### Crystals of three elements: calculated shear modulus and formation energy

Listed are 6 crystals of three elements with their shear modulus and formation energy, as calculated by r2SCAN in VASP.

| crystal | structure | shear modulus (GPa) | formation energy (eV/atom) |
|---|---|---|---|
| Ni2SiGe3 | Pn-3m | 46.0 | -0.153 |
| TlCuS2 | P-4m2 | 22.5 | -0.321 |
| HfTaIr6 | Fm-3m | 199.9 | -0.831 |
| TlAgO2 | R-3m | 19.0 | -0.586 |
| NbSiAs | P4/nmm | 95.9 | -0.650 |
| ZrHfSi4 | P-1 | 99.3 | -0.608 |

The highest formation energy in the table is found for Ni2SiGe3 (-0.153 eV/atom), the lowest for HfTaIr6 (-0.831 eV/atom). The formation energy and the shear modulus tend to move in opposite directions, a higher formation energy usually being accompanied by a lower shear modulus. One departure from this is found for Ni2SiGe3 compared with TlAgO2. The formation energy is higher for Ni2SiGe3 (-0.153 eV/atom against -0.586 eV/atom), but the shear modulus is higher (46.0 GPa against 19.0 GPa).